Exercise: comparing density, mean nearest-neighbour distance, density of states near the Fermi level and formation energy across crystals of space group I4/mmm that contain nitrogen

The following table collects the density, mean nearest-neighbour distance, density of states near the Fermi level and formation energy for 7 crystals of space group I4/mmm that contain nitrogen. Every entry comes from a calculation with r2SCAN in the unnamed code.

```
crystal	density (g/cm³)	mean nearest-neighbour distance (Å)	DOS within 0.2 eV of the Fermi level (states/eV per atom)	formation energy (eV/atom)
Th2BiN2	9.94	2.62	0.2	-1.7261
Sc2Ga2As3N	5.45	2.36	0.2	-0.7389
Sc2Al2As3N	4.53	2.33	0.1	-0.9471
Hf4N3	13.55	2.23	0.4	-1.6203
W2MoN3	13.62	2.12	0.3	-0.1290
ZrV3N4	6.49	2.08	0.8	-1.2453
LaN2	6.39	1.69	0.6	-0.9937
```

Reading down the density of states near the Fermi level column, ZrV3N4 has the highest value at 0.8 states/eV per atom, and Sc2Al2As3N has the lowest at 0.1 states/eV per atom. In most rows, the density of states near the Fermi level is lower when the mean nearest-neighbour distance is larger. This is a tendency rather than a strict rule. An exception appears with Th2BiN2 and Sc2Al2As3N. Although Th2BiN2 has the larger mean nearest-neighbour distance (2.62 Å against 2.33 Å), its density of states near the Fermi level of 0.2 states/eV per atom is higher than the 0.1 states/eV per atom of Sc2Al2As3N.